## Table of maximum shift of a host atom, outward shift of the neighbours and defect formation energy for strontium vacancies

The table lists the maximum shift of a host atom, outward shift of the neighbours and defect formation energy of 15 strontium vacancies, calculated with r2SCAN in VASP.

```
crystal       crystal structure                                       defect  max. shift of a host atom (Å)  mean outward shift of neighbours (Å)  defect formation energy (eV)
Sr2Si                      Pnma   Sr vacancy (3-fold site), cell of 23 atoms                            0.4                                 0.202                          2.65
SrInSn                 P6_3/mmc  Sr vacancy (next to 6 Sn), cell of 35 atoms                            0.1                                -0.034                          2.70
SrSi2                    P4_132                 Sr vacancy, cell of 23 atoms                            0.2                                 0.053                          2.80
SrSe                  rock salt                 Sr vacancy, cell of 31 atoms                            0.1                                 0.083                          2.82
SrCaSi                     Pnma                 Sr vacancy, cell of 23 atoms                            0.3                                -0.039                          2.94
Sr6BiSbN2                 Fm-3m                 Sr vacancy, cell of 29 atoms                            0.3                                 0.267                          3.59
SrCuP                  P6_3/mmc                 Sr vacancy, cell of 23 atoms                            0.1                                -0.021                          3.61
SrAl2Si2                  P-3m1                 Sr vacancy, cell of 29 atoms                            0.0                                -0.025                          3.70
SrMg2N2                    P4mm                 Sr vacancy, cell of 29 atoms                            1.8                                -0.152                          4.14
SrAlGeH                    P3m1                 Sr vacancy, cell of 35 atoms                            0.1                                 0.007                          4.76
Sr4MgZnN4                  Cmmm   Sr vacancy (site 2 of 2), cell of 29 atoms                            0.2                                 0.213                          5.27
Sr3Te2Se                  P-6m2  Sr vacancy (next to 6 Te), cell of 23 atoms                            0.0                                 0.016                          6.10
SrI2                   fluorite                 Sr vacancy, cell of 23 atoms                            0.1                                 0.109                          7.33
Ba3Sr5Ti8O24             P4/mmm   Sr vacancy (site 4 of 4), cell of 39 atoms                            0.1                                 0.077                          9.73
BaSr2Ti3O9                P-3m1                 Sr vacancy, cell of 29 atoms                            0.1                                 0.035                          9.78
```

The outward shift of the neighbours is largest for the Sr vacancy in Sr6BiSbN2, at 0.267 Å, and smallest for the Sr vacancy in SrMg2N2, at -0.152 Å. Knowing the maximum shift of a host atom of a crystal here says little about its outward shift of the neighbours. Defect energies are for neutral defects, with atoms exchanged with the pure elements.